We calculated the densities of states near the Fermi level of 17 crystals of space group P-6m2 with rSCAN, using GPAW, and collected the results in this table. These calculations start from structures that were relaxed with PBEsol beforehand. The mean atomic mass is taken from the formula rather than from the calculations.

```
crystal   mean atomic mass (u)  DOS within 0.2 eV of the Fermi level (states/eV per atom)
ZrHfN2                    74.4                                                      0.249
TaMo2CN2                  68.8                                                      0.292
TaW2CN2                   98.1                                                      0.293
Al7Ni                     30.9                                                      0.360
Al7Ag                     37.1                                                      0.368
Al7Cu                     31.6                                                      0.414
VCrMo2N4                  43.9                                                      0.445
LaGaIn                   107.8                                                      0.487
LaGaHg                   136.4                                                      0.698
Zr4AlPb                   99.8                                                      0.787
LaMgGa                    77.6                                                      0.869
TaCo6W                    89.8                                                      0.871
NbCo6W                    78.8                                                      0.887
Zr4AlIn                   84.4                                                      0.932
BaLu2Zr                  144.6                                                      1.037
BaLu2Ti                  133.8                                                      1.044
BaLu2Ta                  167.1                                                      1.219
```

On the whole, a higher mean atomic mass goes along with a higher density of states near the Fermi level in this table. LaGaIn doesn't follow this tendency: its mean atomic mass is higher than that of NbCo6W (107.8 u against 78.8 u), yet its density of states near the Fermi level is lower (0.487 states/eV per atom against 0.887 states/eV per atom). The mean density of states near the Fermi level is 1.100 states/eV per atom across the 3 crystals that contain barium, compared with 0.568 states/eV per atom across the others.